## Computed volumes per atom for a set of crystals of space group Pm

In this example, 14 crystals of space group Pm are compared. Their volumes per atom were calculated with PBE+U, using VASP. No calculation is needed for the mean atomic mass, since it follows from the formula of each crystal.

| crystal | mean atomic mass (u) | volume per atom (Å³) |
|---|---|---|
| Ca3YCr4O12 | 30 | 11.03 |
| Ca3SmMn4O12 | 34 | 11.13 |
| Ca3Mn4BiO12 | 37 | 11.26 |
| FeCo3P4O16 | 26 | 11.74 |
| NaLiCr3O7 | 25 | 11.83 |
| Co3SnP4O16 | 28 | 12.00 |
| La3SmCr4O12 | 48 | 12.15 |
| V3CuP4O16 | 25 | 12.19 |
| BaLa3Cr4O12 | 48 | 12.31 |
| LaNd3Mn4O12 | 49 | 12.53 |
| Mn3CuP4O16 | 25 | 12.64 |
| Sr5Mn4CO13 | 38 | 13.32 |
| KNa3Mn4F12 | 28 | 13.85 |
| TaNb3V4O20 | 35 | 17.27 |

The largest volume per atom in the table is found for TaNb3V4O20 (17.27 Å³), and the smallest volume per atom for Ca3YCr4O12 (11.03 Å³). In this table, mean atomic mass and volume per atom are not related in any clear way. The table can be split into the 3 crystals that contain calcium and the rest. The mean volume per atom is 11.14 Å³ for the first group and 12.89 Å³ for the second.